**Calculated mean nearest-neighbour distance, formation energy and Fermi velocity of crystals of the CsCl type**

The following entries cover 6 crystals of the CsCl type. Their mean nearest-neighbour distance, formation energy and Fermi velocity are calculated values, obtained with RPBE in SIESTA 5.4.2. The column of mean atomic mass is fixed by the formula of each crystal and is not a computed result.

| crystal | mean atomic mass (u) | mean nearest-neighbour distance (Å) | formation energy (eV/atom) | mean Fermi velocity (×10⁵ m/s) |
|---|---|---|---|---|
| NiSi | 43.39 | 2.481 | −0.23 | 6.767 |
| WMo | 139.90 | 2.761 | −0.01 | 6.005 |
| NbCu | 78.23 | 2.727 | 0.22 | 3.885 |
| FeCo | 57.39 | 2.491 | −0.11 | 3.877 |
| HfCu | 121.02 | 2.825 | −0.07 | 2.441 |
| CoPt | 127.01 | 2.639 | 0.05 | 2.385 |

A larger mean nearest-neighbour distance generally goes with a higher mean atomic mass in this table, with some exceptions. One exception is NbCu: its mean nearest-neighbour distance of 2.727 Å is larger than the 2.639 Å of CoPt, but its mean atomic mass, 78.23 u, is lower than that of CoPt, 127.01 u. The mean nearest-neighbour distance is largest for HfCu and smallest for NiSi, the two values being 2.825 Å and 2.481 Å.